# Films that contain tantalum: density of states near the Fermi level and work function from calculation

This table reports the density of states near the Fermi level and work function of 9 films that contain tantalum, calculated with vdW-DF-C09 using SIESTA 5.4.2. The geometries used here come from an earlier relaxation with PBEsol.

```
crystal         crystal structure                    film  DOS within 0.2 eV of the Fermi level (states/eV per atom)  work function (eV)
Zr2TaN3(10-10)                  –  8 Å, Ta at the surface                                                      0.328                3.43
TaNb(100)                  P2_1/m                   8.4 Å                                                      1.240                3.56
Ta2Be(101)                 I4/mcm                   9.4 Å                                                      0.792                3.76
TaC(110)                rock salt                  11.0 Å                                                      0.358                3.99
TaN(10-10)              NiAs type                   7.5 Å                                                      0.466                4.07
TaNb3V2C6(100)               C2/m                  13.8 Å                                                      0.456                4.14
TaWSi4(100)                  Cmmm                   9.1 Å                                                      0.505                4.21
TaW3(010)                    Cmmm                   9.0 Å                                                      0.678                4.58
TaCrO4(100)                  Cmmm                  12.9 Å                                                      0.329                4.96
```

At the upper end of the range of density of states near the Fermi level lies TaNb(100) with 1.240 states/eV per atom, and at the lower end Zr2TaN3(10-10) with 0.328 states/eV per atom. Comparing the density of states near the Fermi level with the work function across the table reveals no systematic trend. For Zr2TaN3(10-10) and TaCrO4(100), the density of states near the Fermi level is nearly identical (0.328 states/eV per atom and 0.329 states/eV per atom), whereas the work function differs markedly (3.43 eV and 4.96 eV).